**Surface energy and mean nearest-neighbour distance computed for films with (110) faces**

For 11 films with (110) faces, the surface energy and mean nearest-neighbour distance given below were obtained from MEAM calculations performed with LAMMPS.

| crystal | crystal structure | film | surface energy (J/m²) | mean nearest-neighbour distance (Å) |
|---|---|---|---|---|
| Li(110) | fcc | 7.6 Å | 0.43 | 2.98 |
| Mo(110) | bcc | 6.7 Å | 2.84 | 2.73 |
| FePd3(110) | Pmmm | 4.5 Å | 1.65 | 2.66 |
| VNi2(110) | Immm | 10.3 Å | 2.00 | 2.50 |
| MnNi(110) | CsCl type | 8.3 Å | 1.19 | 2.50 |
| NiCu(110) | P4/mmm | 12.2 Å | 1.57 | 2.49 |
| AlFe(110) | CsCl type | 6.1 Å | 1.66 | 2.47 |
| Fe3CoNi2(110) | Pmmm | 8.2 Å | 2.01 | 2.45 |
| Cr(110) | bcc | 10.1 Å | 2.29 | 2.43 |
| Fe(110) | bcc | 4.0 Å | 2.34 | 2.43 |
| CoCu2(110) | fluorite | 9.8 Å | 0.92 | 2.36 |

The surface energy ranges from 0.43 J/m² for Li(110) to 2.84 J/m² for Mo(110). The mean nearest-neighbour distance and the surface energy appear to be unrelated in this table.